## Crystals that contain silver: calculated minimum optical phonon frequency, shear modulus and bulk modulus

For 14 crystals that contain silver, the table gives the minimum optical phonon frequency, shear modulus and bulk modulus as we calculate them with PET-OMat-S, using UPET 0.3.1.

```
crystal            structure  min. optical phonon at Γ (cm⁻¹)  shear modulus (GPa)  bulk modulus (GPa)
Al7Ag                  P-6m2                               13                 10.3                76.7
CuAg11Sn4               Amm2                               35                 15.5                73.0
Cd3CoCu3Ag              P4mm                               64                 26.5                91.8
TiAl2Ag              Heusler                              147                 29.8                98.0
Mg4Ni3Ag                Cmmm                               76                 32.1                83.2
Al3CoAgPt               P4mm                               57                 34.8               132.8
TiAl2Ag                  R3m                               70                 36.3                92.2
Ni2Ag3                  C2/m                               91                 36.6               116.9
SmAgO3      cubic perovskite                             −173                 40.8               151.9
NiCu2Ag                 Pmm2                               94                 42.0               135.8
Co5Ag6Ir                P3m1                               19                 43.7               133.1
Cu2AgRh                 Pmm2                               89                 44.0               138.2
Ti3Co4Ag                R-3m                              113                 50.1               160.6
TaAgN2                  R-3m                              −65                 50.7               172.9
```

Sorting by shear modulus leaves the minimum optical phonon frequency without a clear pattern.

A minus sign in front of a phonon frequency in the table denotes an imaginary frequency, and an imaginary frequency means that the structure is not stable in this form.